**Calculated mean nearest-neighbour distance and effective hole mass across crystals that contain lead**

This table gathers 14 crystals that contain lead and gives the mean nearest-neighbour distance and effective hole mass of each, as PBE predicts them in VASP. Some of these crystals exist only on paper, and calculations of this kind do not reveal which of them can be made.

```
crystal        structure  mean nearest-neighbour distance (Å)  hole mass (mₑ)
SnPb4Te5          I4/mmm                                3.247            0.14
ZnPb3S4             R-3m                                2.859            0.19
Cs2CdPbBr2Cl4     P4/mmm                                2.969            0.37
BePb4Se4S           I4mm                                2.620            0.46
ScTaPb2S6           C2/m                                2.556            0.49
TiPbSO2             P4mm                                2.157            0.52
Zn5PbS6             P3m1                                2.396            0.56
Zn3PbS4              R3m                                2.419            1.00
CaAl4PbS8           P422                                2.388            1.35
CaHfTiPbO6       P-42_1m                                2.112            1.47
ZrAl2PbO6          P-3m1                                1.945            1.49
SiPbB2O6             R-3                                1.549            1.57
La2SnPbO6            R-3                                2.207            1.96
Cd4PbSe5            Imm2                                2.712            2.16
```

Crystals with a larger mean nearest-neighbour distance mostly have a smaller effective hole mass. With a mean nearest-neighbour distance of 2.712 Å, Cd4PbSe5 outranks TiPbSO2 at 2.157 Å. Its effective hole mass, however, comes out larger: 2.16 mₑ for Cd4PbSe5 against 0.52 mₑ for TiPbSO2.